**Ionisation energy, band gap and electron affinity across films with (001) faces**

For 17 films with (001) faces, the ionisation energy, band gap and electron affinity given here were computed with HSE06@PBE, using GPAW 26.7.0. The geometries are taken from an earlier relaxation carried out with PBEsol.

| crystal | crystal structure | film | ionisation energy (eV) | band gap (eV) | electron affinity (eV) |
|---|---|---|---|---|---|
| PbSe(001) | – | 9 Å, Pb at the surface | 4.6 | 1.13 | 3.503 |
| Si(001) | C2/m | 20.4 Å, H-capped | 4.9 | 1.17 | 3.767 |
| SnSO(001) | P2_13 | 8.6 Å | 6.7 | 1.59 | 5.104 |
| ZnP2(001) | P4_12_12 | 9.2 Å | 5.5 | 2.13 | 3.379 |
| ZnO(001) | rock salt | 6.4 Å | 6.5 | 2.47 | 3.988 |
| Na2S(001) | Pnma | 8.3 Å | 4.5 | 2.83 | 1.694 |
| TaNO(001) | C2/m | 12.8 Å | 6.8 | 2.91 | 3.894 |
| KNa2SbS4(001) | I-42m | 3.9 Å | 7.0 | 3.54 | 3.463 |
| AlGaO3(001) | C2/m | 22.2 Å | 8.0 | 3.75 | 4.259 |
| Ba2SnO4(001) | – | 13 Å, Ba at the surface | 5.0 | 3.94 | 1.065 |
| K2MgH2F2(001) | I4/mmm | 13.3 Å | 5.1 | 4.45 | 0.700 |
| NaBr(001) | rock salt | 11.9 Å | 7.2 | 5.41 | 1.822 |
| CsCl(001) | rock salt | 3.5 Å | 6.7 | 5.61 | 1.046 |
| CaSeO4(001) | I4_1/a | 5.8 Å | 8.9 | 5.66 | 3.259 |
| ZrSiO4(001) | I4_1/a | 10.5 Å | 8.7 | 6.27 | 2.438 |
| Mg2Zn3F10(001) | – | 8 Å, Mg at the surface | 9.1 | 6.63 | 2.519 |
| KClO4(001) | Pnma | 7.3 Å | 8.9 | 7.65 | 1.244 |

Crystals with a higher ionisation energy tend to have a larger band gap as well, though the trend is not strict. Compare SnSO(001) with Ba2SnO4(001). The former has the higher ionisation energy, 6.7 eV against 5.0 eV, but its band gap is smaller, 1.59 eV against 3.94 eV. A near match in ionisation energy (6.8 eV for TaNO(001), 6.7 eV for CsCl(001)) does not carry over to the band gap, which is 2.91 eV for TaNO(001) and 5.61 eV for CsCl(001).